The following table gives the band gap, ionisation energy and electron affinity for 9 films that contain aluminium. These values come from PBE+D3(BJ) calculations carried out in GPAW. All structures used here were relaxed beforehand with LDA.

| crystal | crystal structure | film | band gap (eV) | ionisation energy (eV) | electron affinity (eV) |
|---|---|---|---|---|---|
| GaAlP2(11-20) | P3m1 | 3.8 Å | 2.1 | 5.7 | 3.634 |
| AlN(10-10) | wurtzite | 21.4 Å | 2.8 | 5.6 | 2.752 |
| Al4As3P(10-10) | – | 14 Å, P at the surface | 1.6 | 5.5 | 3.880 |
| AlInAsP(11-20) | R3m | 8.1 Å | 1.3 | 5.3 | 4.048 |
| AlIn2As2P(010) | Cm | 4.1 Å | 1.7 | 5.3 | 3.606 |
| AlAs(10-10) | – | 14 Å, As at the surface | 1.5 | 5.3 | 3.847 |
| Al2InAs3(100) | I-4m2 | 8.2 Å | 1.0 | 5.1 | 4.106 |
| Al4As3N(10-10) | – | 14 Å, N at the surface | 1.0 | 4.7 | 3.666 |
| Al4SbAs3(10-10) | – | 14 Å, Sb at the surface | 0.7 | 4.4 | 3.761 |

- The largest band gap in the set belongs to AlN(10-10), at 2.8 eV, while Al4SbAs3(10-10) has the smallest band gap, at 0.7 eV.
- Where the band gap is larger, the ionisation energy is usually higher too.
- Compared with GaAlP2(11-20), AlN(10-10) has a larger band gap (2.8 eV against 2.1 eV) but a lower ionisation energy (5.6 eV against 5.7 eV), contrary to the trend.